Table of density, Debye temperature and elastic constant C11 for crystals of space group P3m1

Below are 10 crystals of space group P3m1 with their density, Debye temperature and elastic constant C11, all computed with PBE using VASP 6.6.1. Calculations of this kind do not show whether all of these crystals can be made. Some exist only on paper.

<table>
<tr><th>crystal</th><th>density (g/cm³)</th><th>elastic Debye temperature (K)</th><th>C11 (GPa)</th></tr>
<tr><td>B3P2N</td><td>3.041</td><td>1056</td><td>368.64</td></tr>
<tr><td>AlGa2N3</td><td>5.068</td><td>678</td><td>356.23</td></tr>
<tr><td>Al2SbP</td><td>3.400</td><td>360</td><td>110.31</td></tr>
<tr><td>GaInP2</td><td>4.332</td><td>341</td><td>117.39</td></tr>
<tr><td>TiAlIr</td><td>9.603</td><td>318</td><td>268.37</td></tr>
<tr><td>Al2InAs3</td><td>4.281</td><td>318</td><td>111.63</td></tr>
<tr><td>Ga2InAs2P</td><td>4.878</td><td>305</td><td>108.86</td></tr>
<tr><td>Zn2BeHgS4</td><td>4.813</td><td>300</td><td>97.02</td></tr>
<tr><td>AlGaInSb3</td><td>4.957</td><td>228</td><td>77.10</td></tr>
<tr><td>Zn3HgSe4</td><td>5.848</td><td>217</td><td>78.93</td></tr>
</table>

- Of all entries, B3P2N reaches the highest elastic constant C11, 368.64 GPa, while AlGaInSb3 has the lowest elastic constant C11, 77.10 GPa.
- In this table, a higher Debye temperature usually comes with a higher elastic constant C11.
- The tendency fails for Al2SbP compared with TiAlIr. Its Debye temperature is higher (360 K against 318 K), but its elastic constant C11 is lower (110.31 GPa against 268.37 GPa).
- Mean elastic constant C11: 103.75 GPa for the 4 crystals that contain indium, 213.25 GPa for the remaining ones.